**Results for crystals that contain carbon: density, volume per atom and formation energy**

The table lists the calculated density, volume per atom and formation energy of 9 crystals that contain carbon. All values were obtained with WC in GPAW 26.7.0.

| crystal | density (g/cm³) | volume per atom (Å³) | formation energy (eV/atom) |
|---|---|---|---|
| WSiC2 (P3m1) | 8.5 | 11.6 | 0.29 |
| Nb2VC3 (P-3m1) | 7.3 | 10.3 | -0.56 |
| AlSiCN (P3m1) | 3.2 | 10.5 | -0.83 |
| GeC (Cm) | 5.7 | 12.4 | 0.76 |
| Si5PbC6 (P31m) | 5.1 | 11.4 | 0.07 |
| ZrSi5C6 (P31m) | 3.8 | 11.2 | -0.17 |
| TaWMo2C4 (P-6m2) | 10.4 | 12.1 | -0.08 |
| GeC (zinc blende) | 5.8 | 12.0 | 0.37 |
| Si3Ge2C3 (Fmm2) | 4.2 | 13.2 | 0.29 |

The formation energy is highest for GeC (Cm) (0.76 eV/atom) and lowest for AlSiCN (-0.83 eV/atom). The formation energies and volumes per atom in the table are broadly correlated: crystals with a higher formation energy mostly show a larger volume per atom. One deviation from the trend is found when WSiC2 is compared with TaWMo2C4: with a higher formation energy (0.29 eV/atom against -0.08 eV/atom), WSiC2 nevertheless has a volume per atom that is smaller (11.6 Å³ against 12.1 Å³). The 3 crystals that contain germanium have a mean formation energy of 0.47 eV/atom, whereas the mean for the remaining crystals is -0.21 eV/atom.